For 6 crystals of space group I4_1/a, we calculated the band gaps. The calculations used PBEsol and were carried out in VASP. Before these calculations, the structures had already been relaxed with LDA. The mean atomic mass is not a computed result. It follows directly from each formula.

| crystal | mean atomic mass (u) | band gap (eV) |
|---|---|---|
| SrAu2O4 | 77.94 | 1.7 |
| BaAu2Se4 | 121.02 | 0.5 |
| Au2PbSe4 | 131.00 | 0.0 |
| SrAu2S4 | 87.11 | 0.8 |
| CaAu2Se4 | 107.13 | 0.3 |
| SrAu2Se4 | 113.92 | 0.4 |

At the top of the band gap scale sits SrAu2O4, with 1.7 eV. At the bottom sits Au2PbSe4, with 0.0 eV. Crystals with a larger band gap tend to have a lower mean atomic mass. BaAu2Se4 and CaAu2Se4 go against this tendency. BaAu2Se4 has the larger band gap, 0.5 eV against 0.3 eV. Yet its mean atomic mass is higher, 121.02 u against 107.13 u. On average, the band gap is 1.0 eV for the 3 crystals that contain strontium. For the rest, it is 0.3 eV. PBEsol tends to underestimate band gaps compared with measurements.